We calculated the minimum direct gap and effective electron mass of 19 crystals that contain magnesium with LDA, using SIESTA. The table shows the results. The calculations used crystal structures that had been relaxed beforehand with r2SCAN. The mean atomic mass was not calculated with the method above. It follows from the chemical formula.

\begin{tabular}{lrrrr}
\hline
crystal & structure & mean atomic mass (u) & minimum direct gap (eV) & electron mass (mₑ) \\
\hline
MgZnCd3Te5 & R3m & 106.5 & 0.8 & 0.070 \\
MgZn2Cd2Te5 & R3m & 101.8 & 0.7 & 0.072 \\
Mg5Hg3SeS7 & P3m1 & 64.2 & 0.7 & 0.137 \\
Mg2Zn2SeS3 & P3m1 & 44.3 & 1.9 & 0.179 \\
MgZrO3 & cubic perovskite & 32.7 & 1.1 & 0.236 \\
Mg2Zn3O5 & Imm2 & 32.5 & 1.6 & 0.247 \\
MgPb3S4 & R-3m & 96.8 & 0.7 & 0.262 \\
Mg3Zn2O5 & C2/m & 28.4 & 3.4 & 0.287 \\
Mg3ZnS4 & C2/m & 33.3 & 1.8 & 0.309 \\
Mg3AlGaO6 & R3m & 24.1 & 3.1 & 0.334 \\
MgHCl & P6\_3/mmc & 20.3 & 2.6 & 0.384 \\
Mg2TaN3 & C2/m & 45.3 & 1.5 & 0.386 \\
Mg6ZnO7 & I4/mmm & 23.1 & 3.8 & 0.405 \\
Mg6CdO7 & I4/mmm & 26.4 & 3.0 & 0.413 \\
MgAl2O4 & spinel & 20.3 & 5.4 & 0.459 \\
MgGe2SnN4 & Cm & 43.0 & 1.5 & 0.528 \\
Mg2SnF6 & P-62m & 31.3 & 4.1 & 0.599 \\
Ba3MgNb2O9 & P-3m1 & 51.1 & 2.9 & 0.716 \\
Mg2TiSiO6 & R3 & 22.1 & 3.4 & 2.041 \\
\hline
\end{tabular}

The effective electron mass and the minimum direct gap tend to rise together: a larger effective electron mass usually goes with a larger minimum direct gap. MgGe2SnN4 and Mg3Zn2O5 break the pattern. The effective electron mass is 0.528 mₑ for MgGe2SnN4 and 0.287 mₑ for Mg3Zn2O5, yet the minimum direct gap of MgGe2SnN4, 1.5 eV, is smaller than the 3.4 eV of Mg3Zn2O5. The effective electron mass of Mg2TiSiO6, 2.041 mₑ, is the largest value in the table, and that of MgZnCd3Te5, 0.070 mₑ, is the smallest.